We look at the distance to the site's neighbours and change in volume per atom of 6 point defects in crystals that contain copper. The numbers are calculated, not measured. The method is HSE06, and the program is the unnamed code.

```
crystal	crystal structure	defect	mean distance to neighbours (Å)	change in volume (%)
Cu3AsS4	I-42m	Br-doped, cell of 32 atoms	2.610	2.15
Cu3SbS4	I-42m	Bi-doped, cell of 32 atoms	2.511	0.93
CuSn2Sb3	Cc	In-doped, cell of 36 atoms	2.830	-0.31
La2CuO4	I4/mmm	P-doped, cell of 35 atoms	2.205	5.40
BaScCuSe3	Cmcm	Br-doped, cell of 36 atoms	2.823	0.76
AlCu	C2/m	5% Hg	2.764	1.28
```

The change in volume per atom is largest for P-doped La2CuO4 (5.40 %). It is smallest for In-doped CuSn2Sb3 (−0.31 %). Look at the change in volume per atom and the distance to the site's neighbours side by side. Where the change in volume per atom is larger, the distance to the site's neighbours is mostly smaller. Compare Br-doped Cu3AsS4 with Bi-doped Cu3SbS4. The change in volume per atom of Br-doped Cu3AsS4 is larger, 2.15 % against 0.93 %. But the distance to the site's neighbours of Br-doped Cu3AsS4 is larger, 2.610 Å against 2.511 Å.